For each of 10 films with (101) faces, we calculated the density of states near the Fermi level and surface energy with r2SCAN, using GPAW.

| crystal | crystal structure | film | DOS within 0.2 eV of the Fermi level (states/eV per atom) | surface energy (J/m²) |
|---|---|---|---|---|
| Al3Ru2(101) | I4/mmm | 12.0 Å | 0.3 | 2.671 |
| Al3CuRu2(101) | P4/mmm | 11.4 Å | 0.4 | 2.595 |
| Zr2Fe(101) | I4/mcm | 10.4 Å | 1.1 | 1.934 |
| Zr2Ir(101) | I4/mcm | 6.4 Å | 1.0 | 1.884 |
| Zr2Ni(101) | I4/mcm | 10.0 Å | 1.1 | 1.851 |
| ZrH(101) | P4_2/mmc | 8.1 Å | 0.8 | 1.640 |
| BaIr2B2(101) | I4/mmm | 3.7 Å | 0.5 | 1.468 |
| TiNiSi4(101) | P4/mmm | 9.5 Å | 0.4 | 1.457 |
| CuO(101) | P4_2/mmc | 10.1 Å | 0.6 | 0.795 |
| RhPb2(101) | I4/mcm | 11.0 Å | 0.6 | 0.609 |

Of all the crystals in the table, Al3Ru2(101) has the highest surface energy (2.671 J/m²) and RhPb2(101) has the lowest surface energy (0.609 J/m²). Set against the surface energy, the density of states near the Fermi level of these crystals shows no evident trend.